**Sulfur-doped crystals that contain nitrogen compared by gap between filled and empty levels and maximum atomic spin moment**

For 6 sulfur-doped crystals that contain nitrogen, the gap between filled and empty levels and maximum atomic spin moment were computed at the PBE level with GPAW. The table gives the results.

| crystal | crystal structure | defect | gap between filled and empty levels (eV) | max. spin moment of an atom (μB) |
|---|---|---|---|---|
| Si2N2O | Cmc2_1 | S-doped, cell of 30 atoms | 0.973 | 0.3 |
| Si5GeN8 | Pm | S-doped, cell of 28 atoms | 0.206 | 0.2 |
| Mg2SiGeN4 | Pc | S-doped, cell of 32 atoms | 0.064 | 0.1 |
| Si2GeN4 | P2_1/m | S-doped, cell of 28 atoms | 0.029 | 0.1 |
| BaSiN2 | Cmce | S-doped, cell of 32 atoms | 0.016 | 0.0 |
| ScAlN2 | P3m1 | S-doped, cell of 36 atoms | 0.000 | 0.1 |

As the maximum atomic spin moment grows, the gap between filled and empty levels tends to grow with it, though not in every case. An exception appears between S-doped ScAlN2 (maximum atomic spin moment 0.1 μB, gap between filled and empty levels 0.000 eV) and S-doped BaSiN2 (maximum atomic spin moment 0.0 μB, gap between filled and empty levels 0.016 eV). The maximum atomic spin moment is larger for S-doped ScAlN2, but its gap between filled and empty levels is smaller. No crystal in the table exceeds the gap between filled and empty levels of S-doped Si2N2O, and none falls below that of S-doped ScAlN2.